The table covers 15 crystals of two elements. For each one it lists the density of states near the Fermi level and Fermi velocity, as calculated in FLEUR with LDA. The structures used here had already been relaxed with another method, r2SCAN.

<table>
<tr><th>crystal</th><th>DOS within 0.2 eV of the Fermi level (states/eV per atom)</th><th>mean Fermi velocity (×10⁵ m/s)</th></tr>
<tr><td>AcH2 (fluorite)</td><td>0.3</td><td>5.554</td></tr>
<tr><td>SiSn (I-4m2)</td><td>0.4</td><td>12.163</td></tr>
<tr><td>PdSn (NiAs type)</td><td>0.5</td><td>7.650</td></tr>
<tr><td>ThCu2 (P6/mmm)</td><td>0.7</td><td>4.016</td></tr>
<tr><td>ScNi (CsCl type)</td><td>0.7</td><td>5.758</td></tr>
<tr><td>ZrO (rock salt)</td><td>0.5</td><td>7.680</td></tr>
<tr><td>CaSi2 (fluorite)</td><td>0.4</td><td>5.645</td></tr>
<tr><td>CuRu3 (Pmm2)</td><td>1.2</td><td>2.867</td></tr>
<tr><td>MoN (rock salt)</td><td>0.8</td><td>6.053</td></tr>
<tr><td>ZnTe (rock salt)</td><td>0.5</td><td>6.529</td></tr>
<tr><td>YSe (rock salt)</td><td>0.5</td><td>8.133</td></tr>
<tr><td>Cu2Ru (CdI2 type)</td><td>0.8</td><td>4.311</td></tr>
<tr><td>YSe (zinc blende)</td><td>0.6</td><td>5.066</td></tr>
<tr><td>PtRu (WC type)</td><td>1.4</td><td>3.571</td></tr>
<tr><td>NiRu3 (Pmm2)</td><td>1.0</td><td>3.501</td></tr>
</table>

Compare density of states near the Fermi level and Fermi velocity and you find that the higher the density of states near the Fermi level, the lower the Fermi velocity, in most but not all cases. PdSn and AcH2 run against this: PdSn has the higher density of states near the Fermi level (0.5 states/eV per atom against 0.3 states/eV per atom), yet its Fermi velocity is higher (7.650 ×10⁵ m/s against 5.554 ×10⁵ m/s). Another pair that goes against the trend is MoN and YSe (zinc blende). The density of states near the Fermi level of MoN is higher, 0.8 states/eV per atom versus 0.6 states/eV per atom, but its Fermi velocity of 6.053 ×10⁵ m/s is higher than the 5.066 ×10⁵ m/s of YSe (zinc blende). Of all the crystals listed, SiSn has the highest Fermi velocity (12.163 ×10⁵ m/s) and CuRu3 the lowest (2.867 ×10⁵ m/s). The 4 crystals that contain ruthenium have a mean Fermi velocity of 3.562 ×10⁵ m/s. For the others the mean is 6.750 ×10⁵ m/s.